### A table of maximum zone-centre phonon frequency without LO shift, elastic constant C44 and shear modulus for crystals of three elements

We report the maximum zone-centre phonon frequency without LO shift, elastic constant C44 and shear modulus of 11 crystals of three elements, calculated at the PET-OMat-S level with UPET.

```
crystal    structure  max. phonon at Γ, no LO shift (cm⁻¹)  C44 (GPa)  shear modulus (GPa)
Ni2BiBr        P-4m2                                 220.0       6.56                 10.8
AlRu2O4       spinel                                 645.4      11.40                 31.0
Na2Cd3Se4      P-43m                                 249.4      11.67                 11.3
Mg2HgTe3       I-4m2                                 265.9      16.11                 11.6
Pt4Bi7Sb          R3                                 144.7      25.55                 22.7
DyFePt4        P-6m2                                 228.8      39.66                 53.6
Mg3NCl3        Pm-3m                                 336.8      50.84                 50.7
MnNi4Ge3       Im-3m                                 247.4      54.84                 31.8
MnZn6O8        Fm-3m                                 538.3      66.37                 55.5
TaNbN           P3m1                                 520.9      72.86                 86.1
TiNbCo4        F-43m                                 359.7     119.76                105.0
```

Crystals with a higher elastic constant C44 tend to have a higher shear modulus as well. Compare Mg2HgTe3 and AlRu2O4: the elastic constant C44 is higher for Mg2HgTe3 (16.11 GPa against 11.40 GPa), while the shear modulus of Mg2HgTe3 is lower (11.6 GPa against 31.0 GPa). TiNbCo4 shows the highest shear modulus in the table, at 105.0 GPa, while Ni2BiBr shows the lowest, at 10.8 GPa.